# Results for films with (110) faces: mean nearest-neighbour distance, density of states near the Fermi level and work function

Below are mean nearest-neighbour distance, density of states near the Fermi level and work function for 9 films with (110) faces, as obtained from calculations with r2SCAN in VASP.

| crystal | crystal structure | film | mean nearest-neighbour distance (Å) | DOS within 0.2 eV of the Fermi level (states/eV per atom) | work function (eV) |
|---|---|---|---|---|---|
| Ra(110) | bcc | 10.7 Å | 4.496 | 1.0 | 2.3 |
| Th(110) | fcc | 10.5 Å | 3.485 | 1.7 | 3.0 |
| NbW4(110) | I4/mmm | 9.0 Å | 2.681 | 0.7 | 4.7 |
| Ir(110) | fcc | 12.2 Å | 2.645 | 1.2 | 5.0 |
| Al2CuIr(110) | Cmme | 8.6 Å | 2.505 | 0.4 | 4.8 |
| WAs(110) | I4_1md | 3.5 Å | 2.495 | 0.8 | 4.5 |
| Cr2In(110) | I4/mmm | 6.4 Å | 2.413 | 0.9 | 4.6 |
| CdO(110) | rock salt | 5.0 Å | 2.311 | 0.3 | 4.9 |
| Si3C(110) | Imm2 | 16.1 Å | 1.895 | 0.2 | 4.6 |

Where the mean nearest-neighbour distance is larger, the density of states near the Fermi level is usually higher too. The tendency does not hold for NbW4(110) compared with Cr2In(110). With mean nearest-neighbour distance values of 2.681 Å and 2.413 Å, their densities of states near the Fermi level are 0.7 states/eV per atom and 0.9 states/eV per atom, so the density of states near the Fermi level of NbW4(110) is lower. The highest density of states near the Fermi level in the table belongs to Th(110) (1.7 states/eV per atom), the lowest to Si3C(110) (0.2 states/eV per atom).